For 15 films with (010) faces, the electron affinity and band gap were calculated with PBE0@PBE in GPAW. The results are given in the following table. Structural relaxation was carried out in advance with r2SCAN, not with the method used for the values reported here.

| crystal | crystal structure | film | electron affinity (eV) | band gap (eV) |
|---|---|---|---|---|
| Cd4PbS5(010) | C2/m | 3.9 Å | 3.1 | 3.5 |
| Ge6TeSe5(010) | Cm | 5.9 Å | 3.7 | 2.1 |
| Zn2BeSeS2(010) | Imm2 | 11.1 Å | 2.5 | 4.4 |
| Lu2Se3(010) | Immm | 8.3 Å | 3.2 | 3.2 |
| Al3As2P(010) | Imm2 | 17.9 Å | 3.9 | 2.3 |
| Li5AlO4(010) | Pmmn | 9.6 Å | 1.2 | 5.3 |
| Al2GaInSbAs3(010) | Cm | 10.4 Å | 3.7 | 2.0 |
| Pb3Se2S(010) | Immm | 6.0 Å | 2.5 | 2.7 |
| Sn2Pb3S5(010) | C2/m | 5.8 Å | 2.2 | 3.0 |
| Y2O3(010) | Pccn | 6.1 Å | 2.3 | 5.1 |
| BiSI(010) | Pnma | 6.3 Å | 3.5 | 3.1 |
| LaTaO4(010) | P2/c | 17.0 Å | 1.6 | 6.7 |
| RbK2Cl3(010) | Immm | 9.5 Å | 0.7 | 6.8 |
| CaC2(010) | C2/c | 6.1 Å | 2.1 | 4.1 |
| CsBaI3(010) | Pnma | 5.2 Å | 1.7 | 5.8 |

In general, crystals with a larger electron affinity have a smaller band gap, although the relation is not strict. This does not hold for Cd4PbS5(010) and Sn2Pb3S5(010). The electron affinity is 3.1 eV for Cd4PbS5(010) and 2.2 eV for Sn2Pb3S5(010), whereas the band gap is 3.5 eV for Cd4PbS5(010) and 3.0 eV for Sn2Pb3S5(010), so that the band gap of Cd4PbS5(010) is larger. The results for Lu2Se3(010) and Pb3Se2S(010) do not follow the tendency either. Lu2Se3(010) shows the larger electron affinity of the two (3.2 eV compared with 2.5 eV), whereas its band gap, at 3.2 eV, is larger than the value of 2.7 eV obtained for Pb3Se2S(010). The 3 crystals that contain oxygen have a mean electron affinity of 1.7 eV, compared with 2.7 eV for the remaining crystals. Of the crystals in the table, Al3As2P(010) has the largest electron affinity, at 3.9 eV, and RbK2Cl3(010) has the smallest, at 0.7 eV.